**Crystals that contain selenium compared by mean nearest-neighbour distance, Young's modulus, Debye temperature and longitudinal speed of sound**

For 17 crystals that contain selenium, the mean nearest-neighbour distance, Young's modulus, Debye temperature and longitudinal speed of sound listed here come from calculations with PBEsol, carried out in VASP.

```
crystal      structure  mean nearest-neighbour distance (Å)  Young's modulus (GPa)  elastic Debye temperature (K)  longitudinal speed of sound (km/s)
Be2TeSe          P-4m2                                2.298                    113                         379.83                                5.20
Mg2SiSe4        spinel                                2.420                     77                         313.43                                4.95
Sr4Se3S          Pm-3m                                3.075                     75                         281.54                                4.46
MnBeSe2          P-4m2                                2.317                     63                         278.96                                4.65
Mg3CdSeS3         P3m1                                2.465                     46                         271.35                                5.03
MgSc4ZnSe8       F-43m                                2.548                     60                         257.94                                4.58
Sn3Te2Se         P-3m1                                3.065                     76                         232.42                                3.73
MgCdSeS           P3m1                                2.522                     43                         225.68                                4.29
In2TeSe         P4/mmm                                2.998                     62                         208.69                                3.54
Cd4SeS3           Amm2                                2.539                     46                         207.99                                4.02
CaZn2SeS2         Imm2                                2.399                     30                         199.22                                4.24
Mg3Te2Se          Imm2                                2.648                     34                         199.07                                3.94
ZnCd3Te2SeS         Pm                                2.555                     41                         181.27                                3.50
CsBiSe2           R-3m                                3.106                     49                         180.38                                3.11
K2Ag2TeSe         P4mm                                3.002                     35                         179.85                                3.02
Cd4HgSe4S          R3m                                2.606                     41                         175.80                                3.50
CaMgInAgSe4        I-4                                2.609                     24                         154.82                                3.61
```

In most cases, the crystals with the larger mean nearest-neighbour distance turn out to be the ones with the lower longitudinal speed of sound. Sr4Se3S and ZnCd3Te2SeS go against the tendency: Sr4Se3S has the larger mean nearest-neighbour distance of the two (3.075 Å against 2.555 Å), while its longitudinal speed of sound is higher (4.46 km/s against 3.50 km/s). Although MgSc4ZnSe8 and ZnCd3Te2SeS share almost the same mean nearest-neighbour distance, namely 2.548 Å and 2.555 Å, they differ markedly in longitudinal speed of sound, with 4.58 km/s and 3.50 km/s.